### A comparison of crystals that contain nickel by density of states near the Fermi level and density

My calculations with HSE06 in the unnamed plane-wave code gave the density of states near the Fermi level and density of the 7 crystals that contain nickel shown in the table.

```
crystal,DOS within 0.2 eV of the Fermi level (states/eV per atom),density (g/cm³)
NiTeSe (P3m1),0.31,7.15
Al3NiCuPt (Amm2),0.22,8.18
Ni3Si (Cu3Au type),0.33,8.18
In2Ni2SnSb (P-4m2),0.33,8.20
Ni3Ge (P6_3/mmc),0.31,9.39
NiIrSi2 (Pmm2),0.21,10.30
Ni2Ir2SiGe (P4mm),0.58,13.27
```

I could not find any clear relation between the density and the density of states near the Fermi level in this table. I found the highest density of states near the Fermi level for Ni2Ir2SiGe, at 0.58 states/eV per atom, while the lowest belongs to NiIrSi2, at 0.21 states/eV per atom.